The values in the table were not taken from experiment but calculated with SCAN in VASP 6.6.1: they gave the band gaps of 7 crystals of space group P-4m2 that contain tellurium. The structures used here had first been relaxed with a different method, r2SCAN. The column for mean atomic mass did not come from the calculations. It was worked out from the formula.

| crystal | mean atomic mass (u) | band gap (eV) |
|---|---|---|
| HgPbTe2 | 166 | 0.00 |
| Hg2TeS | 140 | 0.00 |
| Cd2TeSe | 108 | 0.75 |
| MgZn2PbTe4 | 109 | 0.93 |
| MgZn2HgTe4 | 108 | 0.94 |
| MgZn2CdTe4 | 97 | 1.52 |
| MgZnTe2 | 86 | 1.95 |

Averaged over the 4 crystals that contain zinc, the band gap was 1.33 eV. The remaining crystals averaged 0.25 eV. Crystals with a larger band gap mostly had a lower mean atomic mass, though the tendency was not strict. For MgZn2PbTe4 compared with Cd2TeSe, the tendency was reversed. The band gap was 0.93 eV against 0.75 eV, while the mean atomic mass was 109 u against 108 u, so MgZn2PbTe4 had the larger band gap and still the higher mean atomic mass.

The calculations said nothing about whether every one of these crystals can be synthesised. Some are known only as predictions.